The table below lists the basal-plane phonon-limited resistivity at 300 K and volume per atom of 8 crystals that contain niobium, all calculated with PBEsol in the unnamed plane-wave code.

| crystal | basal-plane phonon-limited resistivity at 300 K (μΩ cm) | volume per atom (Å³) |
|---|---|---|
| HfNbC2 (P4/nmm) | 40.3 | 11.589 |
| Nb2C (P-31m) | 37.8 | 13.747 |
| ZrNb5N6 (P-6m2) | 19.7 | 10.630 |
| Nb2Pd (P4/nmm) | 18.6 | 16.588 |
| TiNbC2 (P4/nmm) | 17.6 | 10.507 |
| TaNb (P4/mmm) | 17.4 | 17.592 |
| NbN (P-62m) | 15.4 | 11.247 |
| NbWMo (I4mm) | 3.6 | 16.094 |

In these crystals, the volume per atom does not follow the basal-plane phonon-limited resistivity at 300 K in any clear way. With a basal-plane phonon-limited resistivity at 300 K of 17.6 μΩ cm against 17.4 μΩ cm, TiNbC2 and TaNb look alike, yet their volumes per atom differ clearly: 10.507 Å³ for TiNbC2, 17.592 Å³ for TaNb. The 3 crystals that contain carbon have a mean basal-plane phonon-limited resistivity at 300 K of 31.9 μΩ cm, while the others average 14.9 μΩ cm. The highest basal-plane phonon-limited resistivity at 300 K belongs to HfNbC2 (40.3 μΩ cm) and the lowest to NbWMo (3.6 μΩ cm).